Density and band gap across crystals of space group P-6m2 that contain bromine

Density and band gap, calculated with r2SCAN in VASP, for 17 crystals of space group P-6m2 that contain bromine. Values are below. Mean atomic mass is not a calculated result. It follows from the formula.

```
crystal,density (g/cm³),mean atomic mass (u),band gap (eV)
Na2BrN,2.844,35.0,0.000
Na3BrCl2,2.601,36.6,4.697
Mg2PBr,2.724,39.9,1.294
Ca2PBr,2.498,47.8,1.670
Co2PBr,6.677,57.2,0.000
Zn2PBr,4.574,60.4,0.000
KSnPBr2,3.620,69.7,0.000
Sr2IBrCl2,2.829,75.5,3.495
KHfPBr2,4.390,81.7,0.619
KSn2AsBr2,4.538,85.2,0.000
In3Br2Cl,4.328,90.0,1.446
Sr2IBr3,3.050,90.3,3.605
Cd2AsBr,6.195,94.9,0.000
Cs2V2I3Br3,4.389,98.8,1.644
CsSn2AsBr2,4.957,100.8,0.000
Sn2SbBr,5.682,109.8,0.000
RbPb2PBr2,5.855,115.1,0.562
```

Density runs from 2.498 g/cm³ for Ca2PBr up to 6.677 g/cm³ for Co2PBr. Trend: higher density, smaller band gap. It holds for most rows, not all.

One case that does not fit: KHfPBr2 against Na2BrN. The density of KHfPBr2 is higher (4.390 g/cm³ against 2.844 g/cm³). Its band gap is larger (0.619 eV against 0.000 eV). 3 crystals contain arsenic. Their mean density is 5.230 g/cm³. The others average 4.004 g/cm³. Density is almost equal for Na2BrN and Sr2IBrCl2, at 2.844 g/cm³ and 2.829 g/cm³. But band gap is 0.000 eV for Na2BrN and 3.495 eV for Sr2IBrCl2.